I ran PBEsol calculations in the unnamed code for 10 crystals that contain manganese. The table gives their shear modulus, bulk modulus, longitudinal speed of sound and maximum atomic spin moment.

| crystal | shear modulus (GPa) | bulk modulus (GPa) | longitudinal speed of sound (km/s) | max. spin moment of an atom (μB) |
|---|---|---|---|---|
| MnFe3 (Fm-3m) | 106.5 | 240 | 6.67 | 2.14 |
| MnCo5Pd2 (I4/mmm) | 99.8 | 201 | 5.83 | 3.11 |
| La2Mn2O7 (Fd-3m) | 89.8 | 189 | 7.01 | 2.47 |
| MnAlFePt (F-43m) | 85.3 | 213 | 5.48 | 2.90 |
| MnAlFeAu (F-43m) | 57.5 | 175 | 4.94 | 3.09 |
| SrMnWO6 (P312) | 47.1 | 107 | 5.35 | 2.52 |
| YMnAl (P4/nmm) | 32.3 | 79 | 5.05 | 2.33 |
| MnS (Cmc2_1) | 13.7 | 56 | 4.46 | 3.66 |
| KLiMnCl6 (P312) | 7.0 | 16 | 3.32 | 2.76 |
| KMnAgCl6 (P312) | 4.7 | 16 | 2.80 | 2.75 |

Averaged over the 3 crystals that contain iron, the bulk modulus is 209 GPa. For the rest it is 95 GPa. Crystals with a higher bulk modulus mostly have a higher shear modulus as well. It is a tendency, not a strict rule. MnAlFePt and MnCo5Pd2 go against this. MnAlFePt has the higher bulk modulus, 213 GPa against 201 GPa. Yet its shear modulus is lower, 85.3 GPa against 99.8 GPa.